## Crystals of three elements and their maximum atomic spin moment, formation energy and volume per atom

For 7 crystals of three elements, the maximum atomic spin moment, formation energy and volume per atom were calculated with PBE+U, using VASP 6.6.1. The results are given in the following table. The mean atomic mass required no calculation of the crystal and was obtained from the formula alone.

```
crystal	mean atomic mass (u)	max. spin moment of an atom (μB)	formation energy (eV/atom)	volume per atom (Å³)
TaMnF7 (P2_1/m)	41	4.70	-3.378	13.8
Mn3ReO6 (P-1)	45	4.60	-2.000	11.4
V3NO7 (R3m)	25	1.93	-1.836	12.8
MnZn2O4 (P4_122)	36	3.18	-1.822	10.8
Cr2As2O7 (C2/m)	33	3.75	-1.818	13.7
K2Co3O4 (C2/c)	35	2.63	-1.384	15.0
GdCo6Si6 (P6/mmm)	52	6.91	-0.526	12.5
```

Of the crystals in the table, GdCo6Si6 had the largest maximum atomic spin moment, at 6.91 μB, and V3NO7 the smallest, at 1.93 μB. In most cases, a larger maximum atomic spin moment was accompanied by a higher mean atomic mass. A comparison of TaMnF7 and Mn3ReO6 gave a contrary result: TaMnF7 had a larger maximum atomic spin moment (4.70 μB, against 4.60 μB for Mn3ReO6), but its mean atomic mass was lower (41 u, against 45 u).